The table below lists the minimum optical phonon frequency, formation energy, shear modulus and longitudinal speed of sound of 10 crystals of space group R-3 that contain sulfur, calculated with MACE-MPA-0 in MACE.

```json
[
  {"crystal": "CdSnS3", "min. optical phonon at Γ (cm⁻¹)": 42.9, "formation energy (eV/atom)": -0.41, "shear modulus (GPa)": 14.94, "longitudinal speed of sound (km/s)": 4.14},
  {"crystal": "GaInS3", "min. optical phonon at Γ (cm⁻¹)": 60.4, "formation energy (eV/atom)": -0.49, "shear modulus (GPa)": 21.43, "longitudinal speed of sound (km/s)": 4.89},
  {"crystal": "LaCu3S3", "min. optical phonon at Γ (cm⁻¹)": 66.7, "formation energy (eV/atom)": -0.89, "shear modulus (GPa)": 31.61, "longitudinal speed of sound (km/s)": 4.52},
  {"crystal": "InCu3S3", "min. optical phonon at Γ (cm⁻¹)": 68.3, "formation energy (eV/atom)": -0.25, "shear modulus (GPa)": 23.73, "longitudinal speed of sound (km/s)": 4.06},
  {"crystal": "AlGaS3", "min. optical phonon at Γ (cm⁻¹)": 68.7, "formation energy (eV/atom)": -0.74, "shear modulus (GPa)": 22.69, "longitudinal speed of sound (km/s)": 5.82},
  {"crystal": "MgNi4S6", "min. optical phonon at Γ (cm⁻¹)": 82.7, "formation energy (eV/atom)": -0.42, "shear modulus (GPa)": 27.57, "longitudinal speed of sound (km/s)": 5.46},
  {"crystal": "MgGeS3", "min. optical phonon at Γ (cm⁻¹)": 90.8, "formation energy (eV/atom)": -0.59, "shear modulus (GPa)": 24.10, "longitudinal speed of sound (km/s)": 5.54},
  {"crystal": "Mg3FeS8", "min. optical phonon at Γ (cm⁻¹)": 117.0, "formation energy (eV/atom)": -0.74, "shear modulus (GPa)": 41.61, "longitudinal speed of sound (km/s)": 6.44},
  {"crystal": "FeNi3S8", "min. optical phonon at Γ (cm⁻¹)": 129.0, "formation energy (eV/atom)": -0.31, "shear modulus (GPa)": 66.27, "longitudinal speed of sound (km/s)": 6.52},
  {"crystal": "Cr3FeS8", "min. optical phonon at Γ (cm⁻¹)": 156.0, "formation energy (eV/atom)": -0.46, "shear modulus (GPa)": 71.61, "longitudinal speed of sound (km/s)": 6.54}
]
```

InCu3S3 shows the lowest longitudinal speed of sound (4.06 km/s), and Cr3FeS8 the highest (6.54 km/s). The minimum optical phonon frequency and the longitudinal speed of sound broadly rise together. Crystals with a higher minimum optical phonon frequency mostly also have a higher longitudinal speed of sound. Compare InCu3S3 with GaInS3. The minimum optical phonon frequency is 68.3 cm⁻¹ for InCu3S3 and 60.4 cm⁻¹ for GaInS3, so it is higher for InCu3S3, yet the longitudinal speed of sound of InCu3S3, 4.06 km/s, is lower than the 4.89 km/s of GaInS3. Although the minimum optical phonon frequency is almost identical for InCu3S3 (68.3 cm⁻¹) and AlGaS3 (68.7 cm⁻¹), the longitudinal speed of sound differs markedly: 4.06 km/s against 5.82 km/s. For the 3 crystals that contain iron, the longitudinal speed of sound averages 6.50 km/s. The remaining crystals average 4.92 km/s.